Formation energy, density and volume per atom in a set of crystals that contain platinum

Here we have calculated the formation energy, density and volume per atom for 9 crystals that contain platinum, using MACE-MPA-0 as the method and MACE 0.3.16 as the program, and collected the results in a table. The mean atomic mass is listed only for comparison, since it can be found from the formula without any calculation.

```
crystal        structure  mean atomic mass (u)  formation energy (eV/atom)  density (g/cm³)  volume per atom (Å³)
Ti4PtSi3              Pm                  58.9                      -0.753              6.3                 15.43
Sr3ZnPtO6           R-3c                  56.3                      -2.154              6.6                 14.14
Sr8Au5Pt3As8        Amm2                 119.6                      -0.967              8.0                 24.79
PtSn4               Ccce                 134.0                      -0.294              9.1                 24.52
CoPdPt2Si2Ge2       I4mm                  94.6                      -0.360             10.8                 14.51
Ni6PtSn           P4/mmm                  83.2                      -0.111             11.0                 12.56
PtBi4             P4/nbm                 206.2                      -0.139             11.8                 29.00
Pd3Pt              P-6m2                 128.6                       0.011             13.7                 15.62
Pt7Rh             P4/mmm                 183.6                       0.034             19.3                 15.79
```

There is a clear trend between the density and the formation energy. On the whole, the crystals with a higher density also show a higher formation energy. An exception can be found in Sr3ZnPtO6 and Ti4PtSi3. With 6.6 g/cm³, Sr3ZnPtO6 has a higher density than Ti4PtSi3 with 6.3 g/cm³, yet its formation energy (-2.154 eV/atom) is lower than the formation energy of Ti4PtSi3 (-0.753 eV/atom).